Using LAMMPS 22 Jul 2025 and Stillinger-Weber, we obtained the Poisson's ratio and elastic constant C13 of 12 crystals that contain sulfur, listed in the table that follows. The mean atomic mass listed alongside is simply derived from each formula.

```
crystal       structure  Poisson's ratio  mean atomic mass (u)  C13 (GPa)
Zn5CdTe3S3         P3m1            0.338                  76.5         59
Zn3Cd2Te2S3         R3m            0.318                  77.2         50
Cd7Se2S5            R3m            0.233                  78.9         30
ZnCd3SeS3          P3m1            0.244                  72.2         35
Zn6SeS5           P-4m2            0.358                  52.6         66
Cd6Hg2Te6SeS        R3m            0.303                 122.0         30
Cd2TeS            P-4m2            0.272                  96.1         37
Hg6SeS5           P-4m2            0.342                 120.2         54
Zn4Te2SeS          P3m1            0.324                  78.5         54
Hg5SeS4             R3m            0.341                 121.0         46
Zn5HgSe2S4         P3m1            0.340                  67.8         60
Hg2SeS              R3m            0.340                 128.1         42
```

Broadly, where the elastic constant C13 is higher, the Poisson's ratio is higher too. Zn5CdTe3S3 and Hg5SeS4 run against this pattern. Zn5CdTe3S3 has the higher elastic constant C13 (59 GPa vs. 46 GPa), and still its Poisson's ratio, 0.338, is lower than the 0.341 found for Hg5SeS4.